**Density, bulk modulus and elastic constant C13 for crystals of space group P3m1**

For 15 crystals of space group P3m1, the table lists density, bulk modulus and elastic constant C13 as calculated at the PET-OMat-S level in UPET.

```
crystal     density (g/cm³)  bulk modulus (GPa)  C13 (GPa)
RuW3N4                12.50              265.04      221.8
Cr2W2PN3              11.02              236.68      142.1
TiNbV2N4               5.53              236.18      120.7
AlMoN2                 5.54              210.50      114.6
Co6Ni5Cu               9.05              170.69       87.7
Cr4MoAs4C              7.72              164.65      140.9
Ni4Cu5Sn3              9.21              135.88       85.5
MnZn5O6                5.20              122.97       88.2
Fe2Co2NiPd             9.25              112.85       42.1
InCoAgPd               9.64              102.50       85.9
AlInP2                 3.60               68.86       34.5
Mg2Zn2SeS3             3.27               57.71       35.9
Si3Ge5Pb3C             6.00               52.06       35.8
BeCdHgSe3              6.01               48.85       36.1
BaSrZnAs2              4.85               35.11       21.6
```

I find the largest value of elastic constant C13 for RuW3N4, 221.8 GPa, and the smallest for BaSrZnAs2, 21.6 GPa. Where the bulk modulus is higher, the elastic constant C13 tends to be higher too.

AlInP2 and BeCdHgSe3 go against this: AlInP2 has the higher bulk modulus of the two (68.86 GPa against 48.85 GPa), yet its elastic constant C13 is lower (34.5 GPa against 36.1 GPa). AlMoN2 and Cr4MoAs4C likewise go against the tendency. Although AlMoN2 has the higher bulk modulus of the two, at 210.50 GPa versus 164.65 GPa for Cr4MoAs4C, its elastic constant C13 of 114.6 GPa is lower than that of Cr4MoAs4C, which is 140.9 GPa. I find a mean elastic constant C13 of 149.8 GPa for the 4 crystals that contain nitrogen and of 63.1 GPa for the remainder.